Results for crystals of space group C222: lattice parameter c and Debye temperature

Using VASP 6.6.1, PBEsol calculations were carried out for 13 crystals of space group C222. The table holds their calculated lattice parameter c and Debye temperature.

| crystal | c (Å) | elastic Debye temperature (K) |
|---|---|---|
| Ti2NbGe6 | 6.76 | 504 |
| Ti2TaGe6 | 6.75 | 475 |
| Ti2VGe6 | 6.68 | 512 |
| WMo2Si6 | 6.58 | 637 |
| NbMo2Si6 | 6.53 | 702 |
| Ta2MoSi6 | 6.53 | 588 |
| Cr2WSi6 | 6.41 | 689 |
| Al4GaInAs6 | 5.75 | 339 |
| Zr3HfO8 | 5.65 | 373 |
| Al4GaInP6 | 5.54 | 450 |
| ZrTi3O8 | 5.41 | 503 |
| HfSi2GeO8 | 5.18 | 541 |
| Al2Ga4P3N3 | 4.96 | 537 |

Sorting by the Debye temperature did not bring the lattice parameter c into any clear order here. For the 5 entries that contain silicon, the mean Debye temperature came to 631 K. For the others it came to 462 K.

Of all entries, NbMo2Si6 gave the highest Debye temperature (702 K) and Al4GaInAs6 the lowest (339 K). Down one group of the periodic table, the Debye temperature fell steadily: Ti2VGe6 512 K, Ti2NbGe6 504 K, Ti2TaGe6 475 K.